# Computed maximum shift of a host atom and maximum gap near the Fermi level in indium interstitials

Here are the maximum shift of a host atom and maximum gap near the Fermi level I got for 13 indium interstitials. All values were calculated in the unnamed code with PBEsol.

```
crystal      crystal structure                                                                    defect  max. shift of a host atom (Å)  max. gap near the Fermi level (eV)
AlGaInSb3                 Imm2                                         In interstitial, cell of 31 atoms                           3.02                               0.337
ScInSi2O7                   C2                                         In interstitial, cell of 34 atoms                           0.72                               1.485
AlGa2In3P6                P31m                                         In interstitial, cell of 37 atoms                           0.23                               0.415
GaInP2                   P-4m2                                         In interstitial, cell of 33 atoms                           2.35                               0.874
RbInS2                  I4/mcm                                         In interstitial, cell of 33 atoms                           1.41                               1.148
YSc2InO6                    R3                                         In interstitial, cell of 41 atoms                           1.30                               1.468
Al5In2Sb6As                 Cm                                         In interstitial, cell of 29 atoms                           0.38                               0.545
InAgS2                    Fdd2  In interstitial, −1% biaxial strain in the (110) plane, cell of 33 atoms                           1.98                               0.507
In4PN3                   P-43m                                         In interstitial, cell of 33 atoms                           2.15                               0.624
AlGa6InN8                   Pm                                         In interstitial, cell of 33 atoms                           1.38                               0.794
Al2InAs3                  P3m1                                         In interstitial, cell of 55 atoms                           0.34                               0.408
AlInP2                    P3m1                                         In interstitial, cell of 37 atoms                           0.25                               0.859
InCuO2                    R-3m                                         In interstitial, cell of 29 atoms                           0.67                               0.362
```

In terms of maximum shift of a host atom, the In interstitial in AlGaInSb3 was at the top with 3.02 Å and the In interstitial in AlGa2In3P6 at the bottom with 0.23 Å. Plotting the maximum gap near the Fermi level against the maximum shift of a host atom for these crystals gave no clear pattern.